### Band gaps of crystals of space group Pbam that contain oxygen: calculated values

Please find below the band gaps of 6 crystals of space group Pbam that contain oxygen, which I calculated with LDA in GPAW. All structures had first been relaxed with r2SCAN, and the calculations were made on those. The column for mean atomic mass requires no calculation, since it follows from the formula. Band gaps calculated with LDA are usually smaller than measured ones.

```
crystal	mean atomic mass (u)	band gap (eV)
Nb2O5	38	2.56
Ta2O5	63	2.92
Ba2PbO4	78	1.18
Cd2PbO4	71	0.00
Pb3O4	98	0.99
PbZrO3	69	2.68
```

At 2.92 eV, the band gap of Ta2O5 is the largest in the table. That of Cd2PbO4, at 0.00 eV, is the smallest. Crystals with a higher mean atomic mass tend, on the whole, to have a smaller band gap. An exception can be seen in Ta2O5, whose mean atomic mass (63 u) is higher than that of Nb2O5 (38 u), while its band gap (2.92 eV) is larger than that of Nb2O5 (2.56 eV).